## Maximum shift of a host atom and maximum atomic spin moment of selected titanium vacancies

The following table summarizes calculated maximum shift of a host atom and maximum atomic spin moment for 8 titanium vacancies. The calculations employed PBE as implemented in VASP.

```
crystal     crystal structure                                                                  defect  max. shift of a host atom (Å)  max. spin moment of an atom (μB)
Ti4Al11Ni                P4mm                              Ti vacancy (site 3 of 4), cell of 31 atoms                           0.17                             0.000
TiNbO4                  I-4m2                                            Ti vacancy, cell of 29 atoms                           0.20                             0.000
TiVO4                    Cmmm     Ti vacancy, +1% biaxial strain in the (001) plane, cell of 23 atoms                           0.27                             0.000
TiSiC2                    R3m                                            Ti vacancy, cell of 27 atoms                           0.21                             0.352
BaTiO3                    R3m  Ti vacancy, −1.6% biaxial strain in the (0001) plane, cell of 34 atoms                           0.32                             0.369
TiNbCo4                 F-43m                                            Ti vacancy, cell of 23 atoms                           0.26                             0.469
Ba2SrTi3O9               Pmm2                              Ti vacancy (site 2 of 2), cell of 29 atoms                           0.30                             0.484
TiO2                     Pbcn                                            Ti vacancy, cell of 23 atoms                           0.31                             0.561
```

Crystals with a larger maximum atomic spin moment tend to have a larger maximum shift of a host atom. A counterexample is given by the Ti vacancy in TiSiC2 and the Ti vacancy in TiVO4. With a maximum atomic spin moment of 0.352 μB, the Ti vacancy in TiSiC2 exceeds the Ti vacancy in TiVO4 (0.000 μB) in this respect, but its maximum shift of a host atom, 0.21 Å, is smaller than the 0.27 Å found for the Ti vacancy in TiVO4. A comparable exception arises for the Ti vacancy in Ba2SrTi3O9 and the Ti vacancy in BaTiO3. The larger maximum atomic spin moment belongs to the Ti vacancy in Ba2SrTi3O9 (0.484 μB, compared with 0.369 μB for the Ti vacancy in BaTiO3), but the maximum shift of a host atom of the Ti vacancy in Ba2SrTi3O9, 0.30 Å, is smaller than that of the Ti vacancy in BaTiO3, 0.32 Å.